In this section I turn to 15 crystals with the wurtzite structure. Their lattice parameter a and estimated Vickers hardness, as listed below, come from calculations with PET-MAD-S 1.6 that I carried out in UPET.

<table>
<tr><th>crystal</th><th>a (Å)</th><th>estimated Vickers hardness (GPa)</th></tr>
<tr><td>BN</td><td>2.542</td><td>56.77</td></tr>
<tr><td>SiC</td><td>3.079</td><td>25.90</td></tr>
<tr><td>AlN</td><td>3.106</td><td>19.10</td></tr>
<tr><td>GaN</td><td>3.182</td><td>16.52</td></tr>
<tr><td>BP</td><td>3.196</td><td>23.90</td></tr>
<tr><td>InN</td><td>3.546</td><td>8.24</td></tr>
<tr><td>GaP</td><td>3.839</td><td>7.60</td></tr>
<tr><td>AlP</td><td>3.869</td><td>7.29</td></tr>
<tr><td>GaAs</td><td>3.996</td><td>6.08</td></tr>
<tr><td>AlAs</td><td>4.008</td><td>6.00</td></tr>
<tr><td>InP</td><td>4.164</td><td>4.50</td></tr>
<tr><td>SiSn</td><td>4.252</td><td>4.50</td></tr>
<tr><td>InAs</td><td>4.304</td><td>4.05</td></tr>
<tr><td>GaSb</td><td>4.325</td><td>4.79</td></tr>
<tr><td>InSb</td><td>4.606</td><td>3.08</td></tr>
</table>

The estimated Vickers hardness ranges from 3.08 GPa for InSb to 56.77 GPa for BN. A higher estimated Vickers hardness goes, in most cases, with a smaller lattice parameter a. I note an exception in GaSb and InP. Although GaSb has a higher estimated Vickers hardness (4.79 GPa) than InP (4.50 GPa), its lattice parameter a of 4.325 Å is larger than the 4.164 Å found for InP.